# Change in volume per atom and maximum atomic spin moment across point defects in crystals that contain cobalt

So we have 15 point defects in crystals that contain cobalt. For each, the table shows the change in volume per atom and maximum atomic spin moment, calculated with PBEsol. The code was VASP.

```
crystal    crystal structure                                                             defect  change in volume (%)  max. spin moment of an atom (μB)
FeCo5                     Cm                                                             10% Ru                  2.17                             2.283
CoPt                    R-3m                                                           12.5% Zn                  0.88                             1.841
FeCo3Pd2                P3m1                                                             25% Cu                 -0.06                             2.835
Fe3Co                   Pmma                                                             25% Ni                  0.24                             2.639
AlCoCu          half-Heusler                                         Cd-doped, cell of 24 atoms                  1.73                             0.069
VCoSb           half-Heusler                                          W-doped, cell of 24 atoms                  1.05                             1.418
FeCo2Ni               P4/mmm                                                           12.5% Au                  2.09                             2.619
AlCoCu2                 P4mm                                         Pt-doped, cell of 32 atoms                  1.29                             0.233
Al2CoAg               P4/mmm  Au-doped, −3% biaxial strain in the (001) plane, cell of 32 atoms                 -0.13                             0.379
CsCoCl3             P6_3/mmc                                         Fe-doped, cell of 30 atoms                  0.39                             3.611
LaCoCuSi2              I-4m2                                         Zn-doped, cell of 25 atoms                  1.15                             0.434
Fe5Co4Pd              P4/mmm                                                             25% Ru                  1.58                             2.769
Zn11Co2                I-43m                                         Ni-doped, cell of 26 atoms                 -1.17                             0.266
Al2CoIr               P4/mmm                                                           12.5% Ga                  0.28                             0.282
Fe3CoNi2                P3m1                                                             25% Pt                  4.43                             2.711
```

What about the change in volume per atom and the maximum atomic spin moment? In this table I don't see a clear link between them.